The following entries cover 7 crystals that contain strontium. Their minimum direct gaps are calculated values, obtained with GLLB-SC in GPAW 26.7.0. Structural relaxation had been carried out earlier with LDA. The mean atomic mass requires no calculation beyond the formula itself.

```
crystal            structure  minimum direct gap (eV)  mean atomic mass (u)
Sr2CaF6                P-3m1                    13.19                  36.6
SrTiO3      cubic perovskite                     4.34                  36.7
Sr2NbAlO6             P4/mmm                     2.68                  39.1
BaSrTi2O6              Fm-3m                     3.93                  41.7
BaSrZr2O6              Fm-3m                     6.39                  50.3
BaSrHfTiO6              Pmm2                     5.01                  54.7
Ba3SrTa2O9             P-3m1                     6.30                  67.0
```

No crystal in the table exceeds the minimum direct gap of Sr2CaF6, which is 13.19 eV, and none falls below that of Sr2NbAlO6, which is 2.68 eV. Sorting the crystals by minimum direct gap leaves the mean atomic mass without any clear pattern. The minimum direct gaps of BaSrZr2O6 and Ba3SrTa2O9, 6.39 eV and 6.30 eV, are nearly equal, whereas their mean atomic masses, 50.3 u and 67.0 u, are distinctly apart.